Calculations with PBEsol in CP2K 2026.2 supply the Fermi velocities of the 9 crystals of space group P4/mmm gathered in the following table. All structures had first been relaxed with PBE. Mean atomic masses are taken from the formula rather than from the calculations.

| crystal | mean Fermi velocity (×10⁵ m/s) | mean atomic mass (u) |
|---|---|---|
| GeSiC2 | 5.531 | 31.2 |
| TiNbN2 | 7.877 | 42.2 |
| TiWN2 | 6.511 | 64.9 |
| AlCuMo2 | 5.653 | 70.6 |
| TaNbC2 | 8.609 | 74.5 |
| TaNbN2 | 8.398 | 75.5 |
| ZrWN2 | 6.278 | 75.8 |
| WMoN2 | 5.374 | 77.0 |
| HfWN2 | 6.303 | 97.6 |

No clear connection between the Fermi velocity and the mean atomic mass appears in these data. Between WMoN2 and TaNbC2 lies the full spread in Fermi velocity, from 5.374 ×10⁵ m/s to 8.609 ×10⁵ m/s.